This table holds density of states near the Fermi level and lattice parameter a for 7 crystals of space group P-6m2 that contain silver, each obtained from PBEsol calculations run in ABINIT 10.8.3.

| crystal | DOS within 0.2 eV of the Fermi level (states/eV per atom) | a (Å) |
|---|---|---|
| TiGa2Ag | 0.536 | 2.9105 |
| Ag3Rh | 0.706 | 2.7838 |
| TiAgPt2 | 0.801 | 2.7993 |
| AgAu2Sn | 0.501 | 4.2057 |
| Ag3Ru7 | 0.685 | 2.7223 |
| InAgAu2Sn | 0.346 | 4.2798 |
| TiAl2Ag | 0.460 | 2.8855 |

The lattice parameter a is largest for InAgAu2Sn at 4.2798 Å and smallest for Ag3Ru7 at 2.7223 Å. As a rule, the entries with higher densities of states near the Fermi level show smaller lattice parameters a. Counterexample: TiAgPt2, density of states near the Fermi level 0.801 states/eV per atom, lattice parameter a 2.7993 Å, against Ag3Ru7, density of states near the Fermi level 0.685 states/eV per atom, lattice parameter a 2.7223 Å. The density of states near the Fermi level is higher for TiAgPt2, the lattice parameter a larger. 3 entries contain titanium. Their lattice parameter a averages 2.8651 Å, compared with 3.4979 Å for the others.